The table below lists the effective electron mass and band gap of 11 crystals that contain nitrogen, calculated with LAK in VASP. All calculations started from structures that had been relaxed with PBEsol.

```
crystal            electron mass (mₑ)  band gap (eV)
Si3Pb3N8 (P-6)                    0.3            0.5
YGa5N6 (P2/m)                     0.2            0.7
YSc2AlN4 (I4/mmm)                 0.3            1.0
Y6ScInN8 (P2/m)                   0.3            1.1
Y2Sc2AlN5 (Cm)                    0.3            1.1
YSc2InN4 (I4/mmm)                 0.4            1.2
ZrWN2O2 (Pc)                      0.8            1.2
ZrHfW2N4O4 (P1)                   0.9            1.3
Sc2AlInN4 (Pmm2)                  0.6            1.9
Si3Ge3N8 (R3)                     0.4            4.0
NaLiAsPN4 (I-4)                   0.5            4.9
```

Crystals with a larger effective electron mass mostly had a larger band gap as well, though not in every case. An exception to this was found in ZrWN2O2 compared with Si3Ge3N8: 0.8 mₑ against 0.4 mₑ for the effective electron mass, which is larger for ZrWN2O2, but 1.2 eV against 4.0 eV for the band gap, which is smaller for ZrWN2O2. ZrHfW2N4O4 came out with the largest effective electron mass, 0.9 mₑ, while YGa5N6 had the smallest effective electron mass, 0.2 mₑ. The 5 crystals that contain yttrium had a mean effective electron mass of 0.3 mₑ, the others one of 0.6 mₑ.